Calculated density and lattice parameter a for crystals of space group Fd-3m that contain sulfur

For 15 crystals of space group Fd-3m that contain sulfur, the density and lattice parameter a were calculated with MACE-MPA-0 using MACE. The results are collected in the following table. Mean atomic masses are also listed. They follow from the formula of each crystal rather than from the calculations.

| crystal | density (g/cm³) | mean atomic mass (u) | a (Å) |
|---|---|---|---|
| Pb2SeS | 7.6 | 131.36 | 12.249 |
| PbSnS2 | 6.2 | 97.51 | 11.878 |
| PbS2 | 5.6 | 90.44 | 10.867 |
| RbOs2S6 | 5.2 | 73.14 | 11.920 |
| Co3S4 | 5.1 | 43.58 | 9.284 |
| KOs2S6 | 4.8 | 67.99 | 11.882 |
| Ni3S4 | 4.8 | 43.47 | 9.472 |
| CsS2O6 | 4.7 | 32.56 | 9.381 |
| Cu3S4 | 4.5 | 45.55 | 9.785 |
| SnS2 | 4.2 | 60.94 | 10.460 |
| Mn3S4 | 4.1 | 41.86 | 9.843 |
| KRu2S6 | 3.6 | 48.18 | 11.701 |
| ZrS2 | 3.5 | 51.78 | 10.520 |
| KFe2S6 | 3.1 | 38.13 | 11.319 |
| CsAlS2 | 2.8 | 56.00 | 10.257 |

In general, the lattice parameter a is larger where the mean atomic mass is higher. The trend does not hold for all pairs. The mean atomic mass of Cu3S4 is higher than that of KFe2S6 (45.55 u against 38.13 u), but its lattice parameter a is smaller (9.785 Å against 11.319 Å). The crystals Pb2SeS and Co3S4 mark the two ends of the range in lattice parameter a, with 12.249 Å and 9.284 Å, respectively.